### The minimum direct gap and effective electron mass of crystals that contain indium

The table below lists the minimum direct gap and effective electron mass of 12 crystals that contain indium, which I calculated with PBE in Elk 10.4.9. The geometries used here come from an earlier relaxation with PBEsol, which is a different method. The mean atomic mass is taken from the formula, so it is not a calculated result like the rest of the table.

| crystal | structure | minimum direct gap (eV) | mean atomic mass (u) | electron mass (mₑ) |
|---|---|---|---|---|
| In3AsP2 | I-4m2 | 0.302 | 80.2 | 0.025 |
| Al3InSb2As2 | P-4m2 | 0.871 | 73.6 | 0.081 |
| AlIn2AsP2 | P3m1 | 0.701 | 65.6 | 0.072 |
| In2O3 | P-3m1 | 0.780 | 55.5 | 0.129 |
| Y2GaInN4 | P2/m | 1.802 | 52.3 | 0.206 |
| Al3InAs2P2 | P-4m2 | 1.333 | 50.9 | 0.362 |
| AlInP2 | P-4m2 | 1.761 | 50.9 | 0.342 |
| ScInN2 | R-3m | 2.578 | 46.9 | 0.716 |
| ScInN2 | P3m1 | 1.506 | 46.9 | 0.208 |
| ScInN2 | P-3m1 | 1.170 | 46.9 | 0.402 |
| NbInO4 | P-4m2 | 2.374 | 45.3 | 0.695 |
| InB3N4 | P-43m | 3.448 | 25.4 | 0.887 |

If we sort the table by effective electron mass, In3AsP2 comes at one end with 0.025 mₑ and InB3N4 at the other with 0.887 mₑ. As a rough rule, the larger the effective electron mass, the lower the mean atomic mass, with some exceptions. Not every pair fits. For Al3InAs2P2 and ScInN2 (P3m1) the effective electron mass is 0.362 mₑ and 0.208 mₑ, the mean atomic mass 50.9 u and 46.9 u, so Al3InAs2P2 has the higher mean atomic mass in spite of its larger effective electron mass.